Calculated values of net spin moment per atom outside the frozen 4f shells and band gap on the k-point mesh for crystals that contain antimony

For 9 crystals that contain antimony, the net spin moment per atom outside the frozen 4f shells and band gap on the k-point mesh were calculated with PBE+U, using VASP. The results are collected in the following table. A gap below 0.1 eV counts as zero. Unlike the other columns, the mean atomic mass was not calculated but taken from the chemical formula.

| crystal | structure | net moment per atom, without frozen 4f (μB) | mean atomic mass (u) | gap on the k-point mesh (eV) |
|---|---|---|---|---|
| SmEu2Pt7Sb4 | C2/m | 1.006 | 165 | 0.0 |
| Gd4TbAg2Sb | I4/mcm | 3.867 | 141 | 0.0 |
| Sm2Eu3Sb3 | P6_3/mcm | 2.915 | 140 | 0.0 |
| Nd2CrSbO6 | I4mm | 0.300 | 56 | 2.0 |
| Dy2MnSbO7 | Imma | 0.364 | 56 | 0.4 |
| Dy2CrSbO7 | Imma | 0.273 | 56 | 1.9 |
| Sm2MnSbO7 | Imma | 0.364 | 54 | 0.2 |
| Sm2VSbO7 | Imma | 0.000 | 53 | 1.5 |
| Dy2Mn3Sb3O14 | C2/m | 0.636 | 49 | 1.0 |

The net spin moment per atom outside the frozen 4f shells and the band gap on the k-point mesh largely ran against each other: a larger net spin moment per atom outside the frozen 4f shells usually came with a smaller band gap on the k-point mesh. An exception was found in Nd2CrSbO6 and Sm2VSbO7. Although the net spin moment per atom outside the frozen 4f shells was larger for Nd2CrSbO6 (0.300 μB) than for Sm2VSbO7 (0.000 μB), the band gap on the k-point mesh of Nd2CrSbO6 was larger: 2.0 eV against 1.5 eV.